### Band gap, effective electron mass and effective hole mass for a set of crystals that contain aluminium

For this exercise we took 8 crystals that contain aluminium and calculated their band gap, effective electron mass and effective hole mass with r2SCAN, using VASP 6.6.1. The results are in the table. We did not relax the structures in this step. They had already been relaxed with PBEsol. The column with the mean atomic mass was taken from the formulas, not from the calculations.

| crystal | structure | band gap (eV) | mean atomic mass (u) | electron mass (mₑ) | hole mass (mₑ) |
|---|---|---|---|---|---|
| AlBO3 | R-3c | 6.8 | 17.16 | 0.95 | 1.287 |
| La2ScAlO6 | I4/m | 4.0 | 44.58 | 0.67 | 1.002 |
| Mg3AlInO6 | R3m | 2.1 | 28.25 | 0.44 | 3.734 |
| Al5As4P | R3m | 1.7 | 46.56 | 0.32 | 0.294 |
| Al5GaN6 | P31m | 4.4 | 24.06 | 0.30 | 0.661 |
| AlCuAsCl | R3m | 1.5 | 50.23 | 0.24 | 0.405 |
| Al4GaSb5 | Cm | 1.3 | 78.65 | 0.22 | 0.177 |
| Al2HgS4 | spinel | 1.8 | 54.68 | 0.16 | 0.318 |

When we sorted the crystals by effective hole mass, the mean atomic mass mostly went the other way: where the effective hole mass was larger, the mean atomic mass was usually lower. The trend did not hold for every pair. La2ScAlO6 had the larger effective hole mass (1.002 mₑ against 0.661 mₑ), yet its mean atomic mass (44.58 u) was higher than that of Al5GaN6 (24.06 u). The effective hole mass was largest for Mg3AlInO6 at 3.734 mₑ and smallest for Al4GaSb5 at 0.177 mₑ. Among the crystals, 3 contain oxygen. Their mean effective hole mass was 2.008 mₑ, while the others had a mean effective hole mass of 0.371 mₑ.